Below are 19 crystals of 5 elements. For each, Young's modulus and density were calculated with PET-MAD-S 1.6, using UPET 0.3.1.

| crystal | Young's modulus (GPa) | density (g/cm³) |
|---|---|---|
| ZrHf3SiCN2 (Pm) | 286.20 | 10.47 |
| ZrTi2NbSi6Ge2 (C222) | 233.53 | 5.41 |
| Ga2InB3P3N3 (P31m) | 229.97 | 4.69 |
| Y2Re4SiGeC2 (Amm2) | 195.46 | 11.07 |
| ScAlGa2In4N8 (C2) | 182.92 | 5.96 |
| AlGa3In4SbN7 (Pm) | 167.32 | 6.43 |
| Al3Ga2InP5N (Cm) | 122.16 | 3.61 |
| Al5Ga2InAs6N2 (Pm) | 121.09 | 4.58 |
| Al3Ga3BiSb3As2 (Cm) | 78.95 | 5.14 |
| Al3InSb2AsP (Pmm2) | 77.62 | 4.24 |
| AlGaIn2SbAs3 (Pm) | 75.09 | 5.18 |
| ZnCdSnPbAs4 (I-4) | 65.29 | 6.07 |
| AlGaIn2Bi2As2 (Pmm2) | 62.66 | 6.17 |
| CsRbNaScF6 (P4/nmm) | 59.84 | 4.06 |
| Mg3Zn3CdHg5S12 (P31m) | 49.59 | 5.21 |
| AlInHgTe2S2 (C2) | 43.63 | 5.28 |
| In4AgAu3I4N4 (C2) | 42.38 | 7.35 |
| Cd2Hg2TeSeS2 (Pm) | 37.13 | 6.44 |
| Na2HgSiTeSe3 (Cm) | 28.15 | 4.74 |

ZrHf3SiCN2 has the highest Young's modulus in the table, 286.20 GPa. The lowest Young's modulus belongs to Na2HgSiTeSe3, with 28.15 GPa. Here the Young's modulus says little about the density. No clear trend is seen.